### Density of states near the Fermi level and Fermi velocity across elemental crystals, calculated values

The density of states near the Fermi level and Fermi velocity of 11 elemental crystals are tabulated below. I obtained them from calculations with RPBE, carried out in GPAW 26.7.0. I did not relax the structures in this step. They had been relaxed with PBE beforehand.

<table>
<tr><th>crystal</th><th>structure</th><th>DOS within 0.2 eV of the Fermi level (states/eV per atom)</th><th>mean Fermi velocity (×10⁵ m/s)</th></tr>
<tr><td>Ni</td><td>fcc</td><td>1.65</td><td>2.9</td></tr>
<tr><td>Ta</td><td>P6/mmm</td><td>1.07</td><td>4.5</td></tr>
<tr><td>Co</td><td>fcc</td><td>1.18</td><td>3.8</td></tr>
<tr><td>Ru</td><td>hcp</td><td>0.82</td><td>6.7</td></tr>
<tr><td>Ti</td><td>P6/mmm</td><td>0.94</td><td>2.1</td></tr>
<tr><td>Ag</td><td>fcc</td><td>0.27</td><td>14.0</td></tr>
<tr><td>Zr</td><td>P6/mmm</td><td>0.96</td><td>3.2</td></tr>
<tr><td>Cu</td><td>fcc</td><td>0.30</td><td>10.9</td></tr>
<tr><td>In</td><td>R-3m</td><td>0.42</td><td>14.7</td></tr>
<tr><td>Nb</td><td>P6/mmm</td><td>1.00</td><td>4.5</td></tr>
<tr><td>Co</td><td>P6_3/mmc</td><td>0.89</td><td>3.3</td></tr>
</table>

- Of all entries, Ni shows the highest density of states near the Fermi level (1.65 states/eV per atom), while Ag shows the lowest density of states near the Fermi level (0.27 states/eV per atom).
- I see a tendency for the Fermi velocity to run against the density of states near the Fermi level: where the density of states near the Fermi level is higher, the Fermi velocity is mostly lower.
- An example against the trend: Co (fcc) has a higher density of states near the Fermi level than Ti, 1.18 states/eV per atom compared with 0.94 states/eV per atom, and still a higher Fermi velocity, 3.8 ×10⁵ m/s compared with 2.1 ×10⁵ m/s.